# Calculated substitution energy, maximum gap near the Fermi level and distance to the site's neighbours, point defects in crystals that contain gallium

For 14 point defects in crystals that contain gallium, the substitution energy, maximum gap near the Fermi level and distance to the site's neighbours were calculated with r2SCAN using the unnamed plane-wave code. The results are tabulated below.

```
crystal     crystal structure                      defect  substitution energy (eV)  max. gap near the Fermi level (eV)  mean distance to neighbours (Å)
Sc3GaO6                   R-3  Zr-doped, cell of 40 atoms                     2.163                                 4.7                             2.12
Ga4GeSb2Se              I-42m  Bi-doped, cell of 40 atoms                     0.554                                 0.2                             2.69
InGaZnO4                  R3m  Ge-doped, cell of 28 atoms                     2.130                                 1.6                             1.87
GaN               zinc blende  Ag-doped, cell of 32 atoms                     5.983                                 1.3                             2.18
Ga2TeS2                I4_1md  Ge-doped, cell of 30 atoms                     2.041                                 0.8                             2.52
ScAlGa4N6                  Cm   P-doped, cell of 36 atoms                     3.778                                 2.2                             2.29
Sc3Ga2InN6               P3m1   S-doped, cell of 48 atoms                     1.893                                 1.5                             2.39
Ga3InP4                  Amm2  Mg-doped, cell of 32 atoms                     0.328                                 1.5                             2.46
GaCuSe2                 I-42d  Fe-doped, cell of 32 atoms                     0.990                                 0.2                             2.41
Sc2AlGaO6                  R3  Si-doped, cell of 40 atoms                     0.641                                 4.8                             1.83
Al3GaO6                    Cm   H-doped, cell of 40 atoms                     7.802                                 4.6                             2.16
AlGa5As3P3                 Pm  Si-doped, cell of 24 atoms                     1.923                                 1.3                             2.40
AlGa2N3                    R3  Si-doped, cell of 48 atoms                     1.009                                 3.1                             1.79
Ga4CdO7                  C2/c  Hg-doped, cell of 24 atoms                     6.342                                 1.6                             2.19
```

The table showed a tendency for the distance to the site's neighbours to be smaller in crystals whose maximum gap near the Fermi level was larger. One case ran the other way: Zr-doped Sc3GaO6, with the larger maximum gap near the Fermi level (4.7 eV against 3.1 eV for Si-doped AlGa2N3), had a distance to the site's neighbours of 2.12 Å, larger than the 1.79 Å of Si-doped AlGa2N3. Another exception was found for P-doped ScAlGa4N6 and Ag-doped GaN. P-doped ScAlGa4N6 showed a larger maximum gap near the Fermi level than Ag-doped GaN, 2.2 eV against 1.3 eV, while its distance to the site's neighbours was larger, 2.29 Å against 2.18 Å. Mean distance to the site's neighbours: 2.03 Å for the 5 crystals that contain oxygen, 2.35 Å for the others. Of the crystals in the table, Bi-doped Ga4GeSb2Se had the largest distance to the site's neighbours (2.69 Å) and Si-doped AlGa2N3 the smallest distance to the site's neighbours (1.79 Å).

Neutral defects only. Energies are for atoms exchanged with the pure elements.